None of the numbers in this table were measured. They are the surface energy and work function of 9 films that contain palladium, computed with r2SCAN in the unnamed plane-wave code.

\begin{tabular}{lrrrr}
\hline
crystal & crystal structure & film & surface energy (J/m²) & work function (eV) \\
\hline
PdTe2(111) & Pa-3 & 11.4 Å & 0.51 & 5.1 \\
PdSe2(100) & Pa-3 & 9.5 Å & 0.26 & 5.0 \\
AlPd(110) & P2\_13 & 10.3 Å & 1.85 & 4.6 \\
MgPd2Pt5(100) & I4/mmm & 3.9 Å & 1.99 & 5.1 \\
ZrPd7As2(100) & I4/mmm & 8.1 Å & 1.33 & 4.5 \\
Ag2Pd7(11-20) & P-31m & 9.6 Å & 1.57 & 4.8 \\
Ni4PdPt2(11-20) & R3m & 5.3 Å & 2.06 & 4.7 \\
NiPdSn4(101) & P4/mmm & 7.3 Å & 0.59 & 4.5 \\
AgPd3(100) & I4/mmm & 7.8 Å & 1.55 & 5.0 \\
\hline
\end{tabular}

Knowing the surface energy of a crystal here tells us little about its work function.